Listed here are density of states near the Fermi level and work function for 14 films with (10-10) faces. The values were obtained from calculations with PBE in GPAW. Structural relaxation had been carried out separately, with LDA, prior to these calculations.

```
crystal              crystal structure                     film  DOS within 0.2 eV of the Fermi level (states/eV per atom)  work function (eV)
Ti(10-10)                            –  13 Å, Ti at the surface                                                      1.252                3.63
YTaC2(10-10)                      R-3m                    5.6 Å                                                      0.580                3.82
Cu3Pt3Sn4Pb2(10-10)                  –  11 Å, Pb at the surface                                                      0.464                3.87
Ti4Ta(10-10)                         –  13 Å, Ta at the surface                                                      1.341                4.14
Ru3Mo(10-10)                         –   9 Å, Mo at the surface                                                      1.050                4.20
Al2Fe4Ni3(10-10)                     –  10 Å, Al at the surface                                                      0.964                4.24
Fe2Ni(10-10)                         –  10 Å, Fe at the surface                                                      1.163                4.25
TaVC2(10-10)                      R-3m                    5.2 Å                                                      0.490                4.25
CuPtSn2(10-10)                       –  11 Å, Sn at the surface                                                      0.465                4.28
W2Mo(10-10)                      P-3m1                   15.4 Å                                                      0.591                4.30
Al5W(10-10)                     P6_322                    4.2 Å                                                      0.728                4.47
Fe4Ni3Ru2(10-10)                     –  10 Å, Ru at the surface                                                      1.427                4.62
Ru(10-10)                            –   9 Å, Ru at the surface                                                      1.249                4.75
PdRu3(10-10)                         –   9 Å, Pd at the surface                                                      1.214                4.97
```

- The work function is largest for PdRu3(10-10) and smallest for Ti(10-10), with values of 4.97 eV and 3.63 eV respectively.
- In these data, the work function gives no clear indication of the density of states near the Fermi level.
- The crystals Fe2Ni(10-10) and W2Mo(10-10) have nearly the same work function (4.25 eV and 4.30 eV) but clearly different values of density of states near the Fermi level (1.163 states/eV per atom and 0.591 states/eV per atom).